## Exercise: maximum shift of a host atom, defect formation energy and outward shift of the neighbours for a set of point defects in crystals that contain indium

We calculated the maximum shift of a host atom, defect formation energy and outward shift of the neighbours for 9 point defects in crystals that contain indium with PBE in the unnamed plane-wave code. The results are given in the table.

| crystal | crystal structure | defect | max. shift of a host atom (Å) | defect formation energy (eV) | mean outward shift of neighbours (Å) |
|---|---|---|---|---|---|
| Al3InO6 | R3 | In vacancy, cell of 39 atoms | 0.27 | 7.3 | 0.083 |
| GaInCu2O4 | P-6m2 | Cu-on-In antisite, cell of 48 atoms | 0.11 | 2.3 | −0.098 |
| AlInP2 | R3m | Al vacancy (site 3 of 4), cell of 47 atoms | 0.39 | 4.9 | 0.014 |
| GaInSb2 | P-4m2 | Sb vacancy (next to 2 Ga and 2 In), cell of 23 atoms | 1.01 | 1.9 | −0.026 |
| GaInAs2 | R3m | As vacancy (next to 1 Ga and 3 In), cell of 31 atoms | 0.30 | 2.1 | −0.163 |
| Al2Ga4InSb7 | Cm | Sb vacancy (site 2 of 7), cell of 27 atoms | 0.93 | 2.1 | −0.336 |
| AlIn2N3 | P3m1 | N vacancy (site 2 of 6), cell of 47 atoms | 0.29 | 3.0 | 0.068 |
| AlGa3In2N6 | P3m1 | In vacancy (site 1 of 2), cell of 35 atoms | 0.20 | 5.4 | 0.061 |
| KIn9Co2 | P6/mmm | In vacancy (10-fold site), cell of 23 atoms | 0.17 | 1.1 | −0.049 |

- Of all entries, the In vacancy in Al3InO6 had the highest defect formation energy (7.3 eV) and the In vacancy in KIn9Co2 the lowest defect formation energy (1.1 eV).
- On the whole, the defect formation energy was higher where the outward shift of the neighbours was larger.
- One exception was the In vacancy in KIn9Co2. Its outward shift of the neighbours of −0.049 Å was larger than the −0.336 Å of the Sb vacancy in Al2Ga4InSb7, but its defect formation energy of 1.1 eV was lower than the 2.1 eV of the Sb vacancy in Al2Ga4InSb7.
- For the 5 entries that contain aluminium, the mean defect formation energy came to 4.5 eV, whereas the other entries gave 1.9 eV.

We treated the defects as neutral and referred their energies to the pure elements as the source and sink of atoms.